# Oxygen vacancies in crystals that contain oxygen: outward shift of the neighbours and gap between filled and empty levels

The following table covers 12 oxygen vacancies in crystals that contain oxygen. The outward shift of the neighbours and gap between filled and empty levels given there were calculated in GPAW 26.7.0 with PBE.

```
crystal,crystal structure,defect,mean outward shift of neighbours (Å),gap between filled and empty levels (eV)
BaZrO3,cubic perovskite,"O vacancy, cell of 39 atoms",0.018,0.00
Ge2N2O,Cmc2_1,"O vacancy, cell of 29 atoms",-0.265,2.38
SiGeO4,C222_1,"O vacancy (site 1 of 2), cell of 23 atoms",-0.286,4.19
Zn2CdO3,P3m1,"O vacancy (next to 4 Zn), cell of 23 atoms",-0.100,0.33
SiSn3O8,Cmmm,"O vacancy (next to 3 Sn), cell of 23 atoms",-0.096,1.39
Sc2Si2O7,C2/m,"O vacancy (site 3 of 3), cell of 32 atoms",-0.214,2.45
NaInSO,Pmm2,"O vacancy, cell of 31 atoms",0.082,0.62
SiO2,I-4,"O vacancy (site 2 of 2), cell of 35 atoms",-0.340,5.29
YTaO4,P2/c,"O vacancy (3-fold site), cell of 23 atoms",-0.146,1.02
GeSnO4,Pmn2_1,"O vacancy (next to 3 Ge), cell of 23 atoms",0.013,0.13
KNa2AuO2,Pnnm,"O vacancy, cell of 23 atoms",-0.042,1.52
SiGeN2O,Cm,"O vacancy (next to 2 Ge), cell of 29 atoms",-0.264,2.83
```

There is a general tendency for the outward shift of the neighbours to be smaller where the gap between filled and empty levels is larger. This does not hold for the O vacancy in NaInSO and the O vacancy in GeSnO4. The gap between filled and empty levels of the O vacancy in NaInSO is larger, at 0.62 eV against 0.13 eV, but its outward shift of the neighbours is larger, at 0.082 Å against 0.013 Å. Comparing the O vacancy in KNa2AuO2 with the O vacancy in Zn2CdO3 gives a further counterexample: the gap between filled and empty levels is 1.52 eV for the O vacancy in KNa2AuO2 and 0.33 eV for the O vacancy in Zn2CdO3, whereas the outward shift of the neighbours is −0.042 Å for the O vacancy in KNa2AuO2 and −0.100 Å for the O vacancy in Zn2CdO3, so the outward shift of the neighbours of the O vacancy in KNa2AuO2 is larger despite its larger gap between filled and empty levels. Of the crystals in the table, the O vacancy in NaInSO has the largest outward shift of the neighbours, at 0.082 Å, and the O vacancy in SiO2 has the smallest outward shift of the neighbours, at −0.340 Å. The 5 crystals that contain silicon have a mean outward shift of the neighbours of −0.240 Å, the others one of −0.063 Å.